Calculated values of the band gaps are reported for 10 crystals of space group P-4m2. GPAW 26.7.0 was used throughout, with PBE+D3 as the method. The atomic positions and cell parameters had been optimized with PBE before these calculations were performed. The mean atomic mass was obtained from the formula and not from the calculations.

```json
[
  {"crystal": "GeSn2C", "mean atomic mass (u)": 80.5, "band gap (eV)": 0.00},
  {"crystal": "GaInAs2", "mean atomic mass (u)": 83.6, "band gap (eV)": 0.00},
  {"crystal": "Zn2HgSn3P6", "mean atomic mass (u)": 72.8, "band gap (eV)": 0.00},
  {"crystal": "AlInAs2", "mean atomic mass (u)": 72.9, "band gap (eV)": 0.50},
  {"crystal": "AlBAs2", "mean atomic mass (u)": 46.9, "band gap (eV)": 0.68},
  {"crystal": "GaInP2", "mean atomic mass (u)": 61.6, "band gap (eV)": 0.78},
  {"crystal": "GaAlAs2", "mean atomic mass (u)": 61.6, "band gap (eV)": 0.89},
  {"crystal": "Al2Ga4As3P3", "mean atomic mass (u)": 54.2, "band gap (eV)": 1.22},
  {"crystal": "Al2AsP", "mean atomic mass (u)": 40.0, "band gap (eV)": 1.48},
  {"crystal": "GeSnC14", "mean atomic mass (u)": 22.5, "band gap (eV)": 1.68}
]
```

A higher mean atomic mass is generally accompanied by a smaller band gap, although the trend is not strict. This tendency does not hold for GaAlAs2 and AlBAs2. Although GaAlAs2 has the higher mean atomic mass of the two (61.6 u against 46.9 u), its band gap, 0.89 eV, is larger than that of AlBAs2, 0.68 eV.